### A look at transverse speed of sound, density and Poisson's ratio in crystals that contain titanium

For 16 crystals that contain titanium, the transverse speed of sound, density and Poisson's ratio listed here come from calculations with MACE-MPA-0, carried out in MACE.

```
crystal       structure  transverse speed of sound (km/s)  density (g/cm³)  Poisson's ratio
Mg2TiGeS6            R3                               2.5             3.08            0.361
Mg2ZrTiO6            R3                               4.3             4.16            0.279
TiSiO4             Cmmm                               6.1             4.18            0.244
Ti2Al3Co           P4mm                               3.5             4.40            0.323
TiZnO3             C2/m                               3.0             4.45            0.335
TiAl4Mo            P2/c                               3.7             4.53            0.322
TiRu3O8            C2/m                               3.3             6.07            0.364
TiGa             P4/mmm                               3.4             6.22            0.256
Ti3PtSi4             Pm                               2.6             6.40            0.346
Y4Hf2TiSnO14       C2/m                               3.9             6.45            0.275
Ti3NbCo8            R3m                               2.9             7.79            0.346
Ti2AgPd            Pmm2                               1.7             7.89            0.413
ZrTi2TaN4          P4mm                               3.7             8.23            0.316
Ti3Ta3Al2C4        P3m1                               3.9             8.53            0.230
HfTiPb2O6          Amm2                               1.9             8.75            0.371
TiTa2Ru3          P-3m1                               1.4            12.82            0.440
```

Ti3Ta3Al2C4 has the lowest Poisson's ratio in the table (0.230), and TiTa2Ru3 the highest (0.440). As a rule, crystals with a higher Poisson's ratio here have a lower transverse speed of sound, though the pattern is not without exceptions. The trend does not always hold. TiAl4Mo has a higher Poisson's ratio than TiGa (0.322 against 0.256), yet its transverse speed of sound is higher: 3.7 km/s compared with 3.4 km/s. Calculations of this kind cannot tell whether all of these crystals can actually be made, and some of them exist only on paper.